# Calculated distance to the site's neighbours and change in volume per atom of point defects in crystals that contain selenium

The following table contains calculated values of the distance to the site's neighbours and change in volume per atom for 20 point defects in crystals that contain selenium. The calculations were performed in the unnamed plane-wave code with PBEsol.

```
crystal        crystal structure                      defect  mean distance to neighbours (Å)  change in volume (%)
Cu3PSe4                   Pmn2_1                    16.7% Hg                            2.681                   5.6
TaNb3Se8                    P2/m  Sb-doped, cell of 24 atoms                            2.789                   3.7
Bi2SeO2                   I4/mmm  Pd-doped, cell of 25 atoms                            2.517                   3.3
RuPSe                     P2_1/c                    8.33% Te                            2.528                   2.2
PdSe2                       Pa-3                    12.5% Sb                            2.614                   2.2
MgHgTeSe                     R3m                    14.3% Tl                            2.922                   1.5
GaCuSe2                    I-42d   V-doped, cell of 40 atoms                            2.462                   1.3
CdCu2SnTe2Se2               Fmm2   I-doped, cell of 32 atoms                            2.833                   1.1
Cu3SbSe4                  Pmn2_1  Bi-doped, cell of 32 atoms                            2.740                   0.9
SnSe                   rock salt                    6.25% Bi                            2.982                   0.5
Ga2Ag2TeSe3                 Fmm2  Mg-doped, cell of 32 atoms                            2.612                   0.5
ZnAg2GeSe4                   I-4  As-doped, cell of 32 atoms                            2.458                  -0.2
In2Cu2SeS3                    C2                      25% Hg                            2.555                  -0.2
TaPbSe2                    P-6m2                     11.1% W                            2.544                  -0.3
Y4TeSe2                     R-3m                       25% P                            2.752                  -0.4
Zn4CdTe4Se                  Imm2  Ag-doped, cell of 50 atoms                            2.659                  -0.6
Pb4TeSe3                    Cmmm  Sb-doped, cell of 32 atoms                            3.091                  -0.8
Pb2TeSe                      P-1   P-doped, cell of 32 atoms                            2.923                  -1.2
CdAg2SnSeS3                   Cm  Co-doped, cell of 32 atoms                            2.247                  -1.9
Ni3Se4                      C2/m                     12.5% S                            2.347                  -1.9
```

No clear relation between change in volume per atom and distance to the site's neighbours is apparent in this table. For the 3 crystals in the table that contain silver, the mean distance to the site's neighbours amounts to 2.439 Å. The remaining crystals average 2.702 Å.